### Calculated maximum atomic spin moment and gap between filled and empty levels of point defects in crystals that contain sulfur

The table lists the maximum atomic spin moment and gap between filled and empty levels of 16 point defects in crystals that contain sulfur, calculated with r2SCAN in GPAW 26.7.0.

| crystal | crystal structure | defect | max. spin moment of an atom (μB) | gap between filled and empty levels (eV) |
|---|---|---|---|---|
| Ga2TeS2 | I4_1md | Sn-doped, cell of 30 atoms | 0.20 | 0.42 |
| Cu2ZnSnS4 | I-4 | V-doped, cell of 32 atoms | 1.44 | 0.00 |
| GaInS2 | – | Pb-doped, sheet, cell of 36 atoms | 0.10 | 0.31 |
| Ga6Se5S | – | As-doped, sheet, cell of 36 atoms | 0.20 | 0.40 |
| HfTiS4 | Pc | S vacancy (site 1 of 4), cell of 23 atoms | 0.57 | 0.02 |
| WSeS | – | 25% Bi, sheet | 0.11 | 0.00 |
| VAg3Se3S | R3m | Cl-doped, cell of 32 atoms | 1.24 | 0.00 |
| Cu2WS4 | – | 12.5% As, sheet | 0.19 | 0.27 |
| AlAgS2 | I-42d | Pb-doped, cell of 32 atoms | 0.12 | 0.14 |
| MgS | wurtzite | 6.25% As | 0.27 | 0.80 |
| NbS2I2 | – | 25% Te, sheet | 0.32 | 0.32 |
| SnS2 | I-42d | Sb-doped, cell of 30 atoms | 0.12 | 0.50 |
| KCrS2 | R-3m | 14.3% Sr | 2.99 | 0.00 |
| TlBS3 | P2_1/c | 25% Si | 0.23 | 0.73 |
| TiSnS4 | I-4 | Ga-doped, cell of 30 atoms | 0.10 | 0.00 |
| Cr2CdS4 | spinel | 6.25% P | 2.84 | 0.00 |

For the crystals listed, the gap between filled and empty levels shows no clear dependence on the maximum atomic spin moment.